### The band gaps of crystals that contain bismuth

We calculated the band gaps of 8 crystals that contain bismuth with PBE0 in the unnamed code, and the results are listed below. For the geometry, we relied on structures that had already been relaxed with PBEsol. The mean atomic mass is fixed by the formula, so it is not a calculated result like the rest.

| crystal | band gap (eV) | mean atomic mass (u) |
|---|---|---|
| Tl2BiSbTe4 (C2/m) | 0.87 | 156 |
| Cs2BiSbTe4 (C2/m) | 1.88 | 138 |
| K2BiSbTe4 (C2/m) | 1.94 | 115 |
| Bi2SeO2 (I4/mmm) | 1.81 | 106 |
| Sr3Bi2O8 (R-3m) | 3.40 | 62 |
| CrBiO3 (R32) | 2.91 | 62 |
| AlBiO3 (R3c) | 4.85 | 57 |
| Li2NbBiO6 (R-3) | 3.57 | 41 |

No crystal here goes above the band gap of AlBiO3, which is 4.85 eV, or below that of Tl2BiSbTe4, which is 0.87 eV. As a rule of thumb, the band gap tends to be smaller where the mean atomic mass is higher. There are exceptions.

Cs2BiSbTe4 goes against this: its mean atomic mass is higher than that of Bi2SeO2 (138 u against 106 u), yet its band gap is larger (1.88 eV against 1.81 eV). Taking the 3 crystals that contain tellurium on their own, their band gap averages 1.56 eV. For the remaining crystals the mean is 3.31 eV.